For 7 crystals of space group Cmcm that contain lead, GPAW 26.7.0 calculations at the r2SCAN level give the formation energy and band gap shown below. Unlike the other columns, mean atomic mass is taken from the formula rather than calculated.

\begin{tabular}{lrrr}
\hline
crystal & mean atomic mass (u) & formation energy (eV/atom) & band gap (eV) \\
\hline
SrPb & 147.4 & -0.75 & 0.00 \\
Ge3Pb & 106.3 & 0.13 & 0.00 \\
LaCoPb2 & 153.1 & -0.26 & 0.00 \\
Sn2Pb3O7 & 80.9 & -1.48 & 2.65 \\
TlPbI3 & 158.5 & -0.91 & 2.50 \\
InPbI3 & 140.5 & -0.81 & 2.20 \\
BaZr2PbO6 & 62.3 & -3.14 & 3.46 \\
\hline
\end{tabular}

As formation energy rises, band gap mostly falls.